Table of minimum direct gaps for crystals that contain lanthanum

Below are the minimum direct gaps of 11 crystals that contain lanthanum. These were computed, not measured. We used LDA as run in Quantum ESPRESSO 7.5. The geometries came from an earlier relaxation with PBE. The mean atomic mass was not a result of the calculations. It followed from the formula.

| crystal | structure | minimum direct gap (eV) | mean atomic mass (u) |
|---|---|---|---|
| LaScAl2O6 | P4/mmm | 2.43 | 33.38 |
| LaIn2N3 | P-3m1 | 0.72 | 68.43 |
| LaYAl2O6 | P4/mmm | 3.44 | 37.78 |
| La2ScAlO6 | P4/mmm | 2.85 | 44.58 |
| La5YO9 | R3 | 3.91 | 61.83 |
| La2YScO6 | P4/mmm | 1.92 | 50.77 |
| LaAlO3 | Imma | 3.80 | 42.78 |
| LaTaO4 | Cmc2_1 | 3.50 | 63.98 |
| NaLaTi2O6 | Amm2 | 2.35 | 35.36 |
| LaBO3 | P2_1/m | 4.32 | 39.54 |
| LaAlO3 | cubic perovskite | 3.53 | 42.78 |

Mean atomic mass and minimum direct gap showed no clear relation in this table. The largest minimum direct gap belonged to LaBO3. It came to 4.32 eV. The smallest belonged to LaIn2N3, at 0.72 eV.